Listed below are 6 films that contain mercury together with their ionisation energy, electron affinity and minimum direct gap. Each value is the result of an r2SCAN+D3(BJ) calculation performed in VASP. The geometries were taken from an earlier relaxation carried out with PBEsol.

\begin{tabular}{lrrrrr}
\hline
crystal & crystal structure & film & ionisation energy (eV) & electron affinity (eV) & minimum direct gap (eV) \\
\hline
CdHgTeS(11-20) & P3m1 & 6.6 Å & 5.76 & 4.098 & 1.66 \\
Cd2HgSeS2(11-20) & P3m1 & 8.4 Å & 5.95 & 4.369 & 1.58 \\
ZnHg4Se5(11-20) & R3m & 6.4 Å & 5.56 & 4.415 & 1.15 \\
ZnHgSe2(10-10) & P6\_3mc & 10.8 Å & 5.50 & 4.688 & 0.81 \\
Hg2TeSe(010) & Pmc2\_1 & 7.7 Å & 5.08 & 4.442 & 0.64 \\
HgSe(110) & zinc blende & 13.1 Å & 5.45 & 4.998 & 0.45 \\
\hline
\end{tabular}

Crystals with a larger minimum direct gap tend to have a smaller electron affinity, although the relation is not strict. One departure from the trend concerns ZnHgSe2(10-10) and Hg2TeSe(010). With a minimum direct gap of 0.81 eV, ZnHgSe2(10-10) lies above Hg2TeSe(010) at 0.64 eV, but its electron affinity, 4.688 eV, is larger than that of Hg2TeSe(010), 4.442 eV. The largest minimum direct gap in the table belongs to CdHgTeS(11-20) (1.66 eV), the smallest to HgSe(110) (0.45 eV).